The following table holds mean nearest-neighbour distance and density of 11 crystals of space group Pmm2, as computed with RPBE in VASP 6.6.1.

| crystal | mean nearest-neighbour distance (Å) | density (g/cm³) |
|---|---|---|
| RhIr | 2.715 | 16.94 |
| TiTaAl4Ni2 | 2.590 | 6.30 |
| TiNbAl4Ni2 | 2.589 | 5.08 |
| AlInAsP | 2.496 | 4.04 |
| SiGe7 | 2.489 | 4.59 |
| Al4As3P | 2.452 | 3.24 |
| TaNbN2 | 2.239 | 11.20 |
| TaWN2 | 2.224 | 15.18 |
| TaMoN2 | 2.213 | 11.81 |
| TaVN2 | 2.162 | 10.74 |
| TaCrN2 | 2.151 | 11.04 |

For the mean nearest-neighbour distance, RhIr leads the table with 2.715 Å, and TaCrN2 comes last with 2.151 Å. The density does not follow the mean nearest-neighbour distance in any clear way here. We follow one element down its group while the rest stays fixed: TaCrN2 2.151 Å, TaMoN2 2.213 Å, TaWN2 2.224 Å. The mean nearest-neighbour distance grows at every step.